For 12 crystals that contain chlorine, the bulk modulus, elastic constant C33, elastic constant C11 and shear modulus below were calculated with MACE-MPA-0+D3(BJ) using MACE.

```
crystal               bulk modulus (GPa)  C33 (GPa)  C11 (GPa)  shear modulus (GPa)
Na2GaH4ClO4 (P4/nmm)               29.64      49.56      40.20                 13.4
Li4I3Cl (P3m1)                     15.54      18.79      30.22                  6.1
RbNiCl3 (P6_3/mmc)                 21.76      59.03      37.11                 10.0
CsSnBr2Cl (P4/mmm)                 20.94      49.09      48.07                 10.7
In4I3Cl (P3m1)                      5.55      15.13       9.50                  4.6
SbAsI3Cl3 (P3)                      6.45      10.39      13.60                  4.3
Mg2AsCl (P3m1)                     51.08      98.90      77.87                 14.1
CsBaBr2Cl (P4/mmm)                 16.01      47.34      41.86                  6.8
BaYbPCl (R3m)                      33.84      48.75      60.14                 22.0
SrCaPCl (P4/mmm)                   46.91     154.57      76.51                 30.3
TiNiCl6 (R3)                       16.56      20.96      54.20                  9.1
CsPbBr2Cl (P4/mmm)                 22.08      51.83      48.87                  9.2
```

The shear modulus is highest for SrCaPCl and lowest for SbAsI3Cl3, at 30.3 GPa and 4.3 GPa. A higher bulk modulus tends to go with a higher shear modulus.

Against this, CsPbBr2Cl has a higher bulk modulus than CsSnBr2Cl (22.08 GPa against 20.94 GPa) but a lower shear modulus (9.2 GPa against 10.7 GPa). The 3 crystals that contain iodine have a mean shear modulus of 5.0 GPa, the others one of 14.0 GPa.